Table: change in volume per atom and distance to the site's neighbours of point defects in crystals that contain selenium

For 16 point defects in crystals that contain selenium, the change in volume per atom and distance to the site's neighbours were calculated with r2SCAN+D3(BJ) in VASP 6.6.1. The results are given below.

```
crystal    crystal structure                      defect  change in volume (%)  mean distance to neighbours (Å)
Bi4Se3                  R-3m  Cl-doped, cell of 28 atoms                   0.6                            2.939
Hf4TeSe7                  Pm                    14.3% Bi                   2.8                            3.054
PtTeSe                  C2/m                    12.5% In                   1.4                            2.729
Ga2TeSe               P6_3mc   S-doped, cell of 32 atoms                  -0.6                            2.410
SnSe2              CdI2 type  Al-doped, cell of 27 atoms                  -4.0                            2.596
Sn2SeS3                 P3m1  Cl-doped, cell of 36 atoms                   0.4                            2.766
In2TeSe                P-6m2                      25% As                  -2.5                            2.577
MoSe2               P6_3/mmc                      25% La                   9.0                            2.919
Al2TeSe               P6_3mc  Sb-doped, cell of 32 atoms                   0.8                            2.613
Sn3Se4S2               P-3m1                       25% P                  -1.3                            2.496
NbMoTeSe3               P3m1   S-doped, cell of 24 atoms                  -0.6                            2.438
Pt3Se5S                   Cm  Sb-doped, cell of 27 atoms                  -1.1                            2.648
PtSe2              CdI2 type                     8.33% P                  -3.9                            2.383
GaInTeSe                 R3m                    14.3% Pb                   1.9                            2.979
GaInSe2                P-6m2                    12.5% Pb                   1.2                            2.827
InSe                P6_3/mmc  Na-doped, cell of 32 atoms                   0.2                            3.060
```

MoSe2 with 25% La shows the largest change in volume per atom in the table (9.0 %). The smallest change in volume per atom belongs to Al-doped SnSe2 (-4.0 %). Crystals with a larger change in volume per atom tend to have a larger distance to the site's neighbours as well, though not without exception. One exception is PtTeSe with 12.5% In compared with Na-doped InSe. Its change in volume per atom of 1.4 % exceeds the 0.2 % of Na-doped InSe, while its distance to the site's neighbours of 2.729 Å is smaller than the 3.060 Å of Na-doped InSe. A further case concerns S-doped Ga2TeSe and Al-doped SnSe2. Here S-doped Ga2TeSe has the larger change in volume per atom, -0.6 % against -4.0 % for Al-doped SnSe2, and its distance to the site's neighbours (2.410 Å) is still smaller than that of Al-doped SnSe2 (2.596 Å).